## Poisson's ratio, transverse speed of sound and volume per atom of selected crystals of space group P4/mmm that contain palladium

The table below lists Poisson's ratio, transverse speed of sound and volume per atom for 13 crystals of space group P4/mmm that contain palladium, calculated with PET-OMat-S in UPET.

```
crystal,Poisson's ratio,transverse speed of sound (km/s),volume per atom (Å³)
HfZnPd6,0.34,2.1,15.591
InFePd6,0.34,2.2,15.549
InPd2Sb,0.44,1.2,18.928
FePd6Sb,0.35,2.2,15.656
Fe2Pd5Pt,0.31,2.4,14.716
CuPd2Sn,0.35,2.1,15.788
Fe2Ni2Pd5Si,0.34,2.4,13.643
FeNi6Pd,0.30,3.0,11.495
AgPd2Sn,0.38,1.7,17.255
Fe3Co2Pd,0.33,2.8,12.278
V2FePd,0.35,2.7,12.997
Fe2CoPd,0.33,2.5,12.677
AuPd2Sn,0.40,1.5,17.302
```

There is a positive tendency between Poisson's ratio and volume per atom. Where the Poisson's ratio is higher, the volume per atom is mostly larger too. V2FePd and HfZnPd6 do not fit the tendency. The Poisson's ratio of V2FePd is higher (0.35 against 0.34), while its volume per atom is smaller (12.997 Å³ against 15.591 Å³). The Poisson's ratio of InPd2Sb is the highest in the set (0.44), and that of FeNi6Pd is the lowest (0.30).